### The effective electron mass, formation energy, effective hole mass and band gap of crystals that contain aluminium

In the following table I have gathered the effective electron mass, formation energy, effective hole mass and band gap of 9 crystals that contain aluminium, which were obtained from PBE calculations carried out in VASP.

```
crystal              electron mass (mₑ)  formation energy (eV/atom)  hole mass (mₑ)  band gap (eV)
La2CrAlO6 (R-3)                   1.712                      −3.054             2.8            1.8
La2LuAlO6 (P-6m2)                 0.429                      −3.290             2.2            3.3
ScAl2BiO6 (R32)                   0.496                      −2.580             1.3            2.5
La3ScAl2O9 (P4/mmm)               0.634                      −3.300             0.8            3.0
Lu2YAl3O9 (Cmmm)                  0.465                      −3.161             0.8            3.0
YAl2InN4 (P3m1)                   0.213                      −0.868             0.7            1.4
YAl2GaN4 (I4/mmm)                 0.196                      −0.771             0.4            1.5
AlGa3In2N6 (P3m1)                 0.101                      −0.354             0.4            0.5
Al3InP4 (P3m1)                    0.389                      −0.503             0.4            1.5
```

The effective electron mass and the effective hole mass appear to be linked, since a larger effective electron mass generally comes with a larger effective hole mass in this set. An example that breaks the trend is La3ScAl2O9, whose effective electron mass of 0.634 mₑ is larger than the 0.429 mₑ of La2LuAlO6, but whose effective hole mass of 0.8 mₑ is smaller than the 2.2 mₑ of La2LuAlO6. The two ends of the range of effective electron mass are La2CrAlO6, with the largest effective electron mass of 1.712 mₑ, and AlGa3In2N6, with the smallest effective electron mass of 0.101 mₑ. The 3 crystals that contain lanthanum have a mean effective electron mass of 0.925 mₑ, compared with 0.310 mₑ for the rest. It should be kept in mind that calculations of this kind do not show whether all of these crystals can actually be made, and some of them exist only on paper.